# The distance to the site's neighbours and change in volume per atom of point defects in crystals that contain silicon from calculation

We calculated the distance to the site's neighbours and change in volume per atom of 18 point defects in crystals that contain silicon with r2SCAN+D3(BJ) in VASP. The table collects the results.

```
crystal    crystal structure                                              defect  mean distance to neighbours (Å)  change in volume (%)
Si3N4                 P6_3/m                           S-doped, cell of 42 atoms                            2.158                   2.8
Si3Sn2Pb3               P3m1                                             16.7% P                            2.628                   0.7
SiGe9                    R3m                                             11.1% P                            2.368                  -1.1
Si3Ge3Sn4               Imm2                                              25% As                            2.492                  -3.1
SiSe2                   Ibam                           P-doped, cell of 36 atoms                            2.232                  -0.6
CrSiTe3                  R-3                           B-doped, cell of 30 atoms                            2.188                  -4.0
Si2GeC                 P-4m2                                              25% Ga                            2.140                   0.8
SiO2                  I4/mcm                           B-doped, cell of 24 atoms                            1.499                  -1.5
SiH                    P-3m1                          Al-doped, cell of 36 atoms                            1.586                   1.4
SiSn7                  P-43m                          Sb-doped, cell of 32 atoms                            2.904                   2.5
Mg8SiGe3               Pm-3m                          Ca-doped, cell of 24 atoms                            2.821                   2.7
HfSiTe                P4/nmm                          Br-doped, cell of 24 atoms                            2.869                  -0.1
Si7Ge                   R-3m  14.3% As, +0.8% biaxial strain in the (0001) plane                            2.562                   0.2
InSiTe3                P-31m                          Cd-doped, cell of 30 atoms                            3.032                  -0.7
Si3GeSnC3               P3m1                                             16.7% N                            2.052                   0.8
SiGe3O8                 C2/m                                            11.1% Ga                            1.942                   0.9
SiS2                  P2_1/c                                              25% In                            2.488                   3.0
GeSiC2                 P-6m2                          Bi-doped, cell of 36 atoms                            2.137                   6.5
```

The change in volume per atom is largest for Bi-doped GeSiC2 (6.5 %) and smallest for B-doped CrSiTe3 (-4.0 %). In this set, the change in volume per atom does not follow the distance to the site's neighbours in any clear way. Crystals that contain tellurium (3 in the table) average -1.6 % in change in volume per atom, the others 1.1 %.